Band gaps of crystals of space group Pna2_1

Calculations with HSE06@PBE, run in GPAW, supplied the band gaps of the 12 crystals of space group Pna2_1 collected in the table below. These calculations started from structures already relaxed with r2SCAN. One column stands apart: the mean atomic mass is read off the formula, not obtained from the calculations.

| crystal | band gap (eV) | mean atomic mass (u) |
|---|---|---|
| MgSiN2 | 5.57 | 20.1 |
| LiGaO2 | 5.01 | 27.2 |
| MgGeN2 | 4.13 | 31.2 |
| ZnGeN2 | 3.25 | 41.5 |
| LiGaSe2 | 3.10 | 58.7 |
| InAlN2 | 2.73 | 42.5 |
| LiInSe2 | 2.51 | 69.9 |
| AlAgO2 | 2.34 | 41.7 |
| MgGeP2 | 2.10 | 39.7 |
| InAgS2 | 1.59 | 71.7 |
| MgGeAs2 | 1.51 | 61.7 |
| MgGeSb2 | 0.90 | 85.1 |

Broadly speaking, a larger band gap goes hand in hand with a lower mean atomic mass in this table. The trend does not always hold. LiGaSe2 has a larger band gap than MgGeP2 (3.10 eV against 2.10 eV), yet its mean atomic mass is higher: 58.7 u compared with 39.7 u. At one end of the range stands MgSiN2, whose band gap of 5.57 eV is the largest here. At the other end is MgGeSb2, with 0.90 eV. Among the 4 entries that contain nitrogen, the mean band gap is 3.92 eV, while for the others it is 2.38 eV.